Using UPET with PET-OMat-S, we calculated the maximum shift of a host atom and outward shift of the neighbours of 15 oxygen vacancies in crystals that contain oxygen. Here are the numbers.

| crystal | crystal structure | defect | max. shift of a host atom (Å) | mean outward shift of neighbours (Å) |
|---|---|---|---|---|
| Mg7ZnO8 | P2/m | O vacancy (site 1 of 4), cell of 31 atoms | 0.0 | 0.006 |
| MgZn2O3 | P3m1 | O vacancy (site 2 of 6), cell of 35 atoms | 0.0 | 0.018 |
| MnNi6O8 | Fm-3m | O vacancy (6-fold site), cell of 29 atoms | 0.1 | -0.051 |
| LaGd3O6 | Pm | O vacancy (site 3 of 6), cell of 29 atoms | 0.1 | 0.019 |
| Al2O3 | R3m | O vacancy (site 1 of 3), cell of 34 atoms | 0.1 | -0.122 |
| MgZn4O5 | I-4 | O vacancy (next to 4 Zn), cell of 39 atoms | 0.2 | -0.191 |
| NaLiNb2O6 | R3 | O vacancy (4-fold site), cell of 39 atoms | 0.2 | 0.089 |
| MgZn2CdO4 | P3m1 | O vacancy (site 7 of 8), cell of 47 atoms | 0.3 | -0.161 |
| TiO2 | Pnma | O vacancy (3-fold site), cell of 23 atoms | 0.3 | 0.037 |
| Sr3TaGa3Si2O14 | P321 | O vacancy (next to 1 Ga and 1 Ta), cell of 45 atoms | 0.4 | -0.116 |
| SiO2 | C2 | O vacancy (site 3 of 5), cell of 23 atoms | 0.4 | -0.212 |
| Ba2TiPbO6 | Fm-3m | O vacancy, cell of 29 atoms | 0.4 | -0.113 |
| Na6WSnO8 | P2 | O vacancy (site 4 of 4), cell of 31 atoms | 0.4 | 0.071 |
| MgGa3InCdO8 | R3m | O vacancy (next to 1 Cd and 3 Ga), cell of 27 atoms | 0.5 | -0.103 |
| LuAl2GaO6 | R3 | O vacancy (site 1 of 2), cell of 39 atoms | 0.7 | -0.091 |

For the outward shift of the neighbours, the range runs from -0.212 Å for the O vacancy in SiO2 up to 0.089 Å for the O vacancy in NaLiNb2O6. In this table there is no clear relation between the outward shift of the neighbours and the maximum shift of a host atom.